# Films that contain tellurium compared by mean nearest-neighbour distance, minimum direct gap and surface energy

Using r2SCAN+D3(BJ) in the unnamed plane-wave code, mean nearest-neighbour distance, minimum direct gap and surface energy were calculated for 8 films that contain tellurium, and the table gives the results.

| crystal | crystal structure | film | mean nearest-neighbour distance (Å) | minimum direct gap (eV) | surface energy (J/m²) |
|---|---|---|---|---|---|
| Zn2BeTeSe2(11-20) | P3m1 | 8.0 Å | 2.32 | 2.60 | 0.560 |
| Ag2GeTeS2(010) | Imm2 | 11.9 Å | 2.36 | 0.55 | 0.414 |
| Zn4CdTe4Se(100) | Imm2 | 6.4 Å | 2.54 | 2.15 | 0.473 |
| MgZn2Te3(100) | Imm2 | 10.9 Å | 2.63 | 2.54 | 0.450 |
| GaHgSbTe(11-20) | R3m | 8.9 Å | 2.66 | 1.19 | 0.406 |
| MgZnHgTe3(100) | Imm2 | 11.2 Å | 2.69 | 1.57 | 0.383 |
| MgHgTe2(110) | I-42d | 9.1 Å | 2.75 | 1.86 | 0.356 |
| Sr5TeSe4(001) | I4/m | 12.6 Å | 3.10 | 2.58 | 0.489 |

Of the crystals in the table, Zn2BeTeSe2(11-20) has the largest minimum direct gap, 2.60 eV, and Ag2GeTeS2(010) the smallest minimum direct gap, 0.55 eV. Crystals with a larger minimum direct gap mostly have a higher surface energy as well, though not without exceptions. Compare MgHgTe2(110) with Ag2GeTeS2(010): MgHgTe2(110) has the larger minimum direct gap, 1.86 eV against 0.55 eV, and still its surface energy (0.356 J/m²) is lower than that of Ag2GeTeS2(010) (0.414 J/m²). On average, the minimum direct gap is 2.44 eV for the 3 crystals that contain selenium and 1.54 eV for the others.